Table of maximum zone-centre phonon frequency without LO shift and density for crystals of space group I4/mmm

The table below lists the maximum zone-centre phonon frequency without LO shift and density of 11 crystals of space group I4/mmm, all calculated with PET-OMAD-S in UPET 0.3.1.

| crystal | max. phonon at Γ, no LO shift (cm⁻¹) | density (g/cm³) |
|---|---|---|
| LaScSn | 207.59 | 5.905 |
| LaPd2As2 | 237.67 | 8.732 |
| ScZr2C3 | 591.75 | 5.774 |
| Zr4Bi4C | 349.18 | 7.110 |
| Zr2HfC3 | 598.15 | 8.741 |
| Sc2GaC2 | 687.32 | 4.548 |
| Al3Ag | 276.19 | 4.781 |
| SrRu2P2 | 379.92 | 6.599 |
| Ba2ZrS4 | 367.02 | 4.327 |
| Sc4AlN5 | 768.79 | 4.314 |
| MgGe2SeS2 | 227.74 | 4.444 |

In the maximum zone-centre phonon frequency without LO shift column the two ends are Sc4AlN5 and LaScSn: Sc4AlN5 has the highest maximum zone-centre phonon frequency without LO shift with 768.79 cm⁻¹, and LaScSn the lowest maximum zone-centre phonon frequency without LO shift with 207.59 cm⁻¹. Knowing the maximum zone-centre phonon frequency without LO shift of a crystal in this table tells you little about its density.

Of the crystals in the table, 4 contain scandium. Their mean maximum zone-centre phonon frequency without LO shift is 563.86 cm⁻¹, while the others have a mean of 347.98 cm⁻¹. ScZr2C3 and Zr2HfC3 have almost the same maximum zone-centre phonon frequency without LO shift, 591.75 cm⁻¹ and 598.15 cm⁻¹, but their density differs clearly, 5.774 g/cm³ against 8.741 g/cm³.